The table lists elastic constant C12 and volume per atom for 17 crystals of space group R3m. All values were calculated with SevenNet-l3i5 in SevenNet 0.13.0.

| crystal | C12 (GPa) | volume per atom (Å³) |
|---|---|---|
| In2Pd3PCl | 52.4 | 19.355 |
| MgZn4S5 | 48.0 | 20.785 |
| InAg2AuPd | 77.5 | 18.537 |
| MgHg3Se2S2 | 35.4 | 27.943 |
| MnCdTe2 | 30.7 | 34.148 |
| TiAgS2 | 43.1 | 17.612 |
| ZrTi2Cr2N5 | 232.4 | 9.769 |
| InTlSeS | 33.4 | 26.348 |
| HfSnPb2O6 | 83.9 | 14.476 |
| Fe2Co2Ni | 114.2 | 11.201 |
| SiSnC2 | 102.1 | 13.198 |
| YBiTeSe | 89.4 | 30.449 |
| GaIn4As5 | 34.5 | 28.503 |
| ZrSiC2 | 109.2 | 13.907 |
| Y2ScInN4 | 120.7 | 13.573 |
| TaVSiC | 117.5 | 12.643 |
| AlNiPtIr | 281.6 | 13.957 |

As a rule, the elastic constant C12 is lower in crystals whose volume per atom is larger. The tendency does not hold for every pair. For YBiTeSe, the volume per atom is larger than for TiAgS2 (30.449 Å³ and 17.612 Å³), but the elastic constant C12 is higher (89.4 GPa and 43.1 GPa). The highest elastic constant C12 in the table is that of AlNiPtIr, 281.6 GPa. The lowest is that of MnCdTe2, 30.7 GPa.